**Table of densities of states near the Fermi level for crystals of space group P-6m2**

For 7 crystals of space group P-6m2, the densities of states near the Fermi level were calculated with r2SCAN+D3(BJ) in GPAW and collected in the table below. The geometries used here came from an earlier relaxation with PBE+D3(BJ). The mean atomic mass was not a calculated result. It followed directly from the chemical formula.

```
crystal  mean atomic mass (u)  DOS within 0.2 eV of the Fermi level (states/eV per atom)
ZnSnN2                  53.03                                                       0.24
AlBAs2                  46.91                                                       0.05
CdSiN2                  42.13                                                       0.45
GaHgTe2                131.38                                                       0.13
ZnSiN2                  30.37                                                       0.26
MgSiN2                  20.10                                                       0.46
ZnGeN2                  41.51                                                       0.33
```

The highest density of states near the Fermi level was calculated for MgSiN2, at 0.46 states/eV per atom, and the lowest density of states near the Fermi level for AlBAs2, at 0.05 states/eV per atom. Crystals with a higher density of states near the Fermi level tended to have a lower mean atomic mass.

Not every crystal followed this tendency. CdSiN2, with a density of states near the Fermi level of 0.45 states/eV per atom, had a higher density of states near the Fermi level than ZnSiN2 (0.26 states/eV per atom), yet its mean atomic mass of 42.13 u was higher than the 30.37 u of ZnSiN2. Where a single element was replaced by the one below it in its group, the density of states near the Fermi level rose at some steps and fell at others (ZnSiN2 0.26 states/eV per atom, ZnGeN2 0.33 states/eV per atom, ZnSnN2 0.24 states/eV per atom). The 3 crystals that contain silicon had a mean density of states near the Fermi level of 0.39 states/eV per atom, the others a mean of 0.19 states/eV per atom.